## Crystals that contain phosphorus: minimum direct gap and volume per atom

Listed below are 7 crystals that contain phosphorus together with their minimum direct gap and volume per atom, as obtained from calculations with PW91 in SIESTA.

```
crystal      structure  minimum direct gap (eV)  volume per atom (Å³)
AlP           wurtzite                    2.362                21.159
YPO4          I4_1/amd                    5.816                12.190
Ga3AsP2           Imm2                    0.977                22.179
Al3Sb2P          I-4m2                    0.868                27.150
Ga3In4As2P5        R3m                    0.234                25.314
GaPO4              I-4                    4.796                14.868
ZnPdP4              Pc                    0.779                17.669
```

The minimum direct gap ranges from 0.234 eV for Ga3In4As2P5 to 5.816 eV for YPO4. The data suggest an inverse link between volume per atom and minimum direct gap, in the sense that a smaller minimum direct gap is mostly found together with a larger volume per atom. The trend does not hold for all pairs. The volume per atom of Ga3AsP2 is larger than that of ZnPdP4 (22.179 Å³ against 17.669 Å³), but its minimum direct gap is larger (0.977 eV against 0.779 eV).

With PW91, calculated volumes are usually a little too large. The densities are correspondingly slightly low.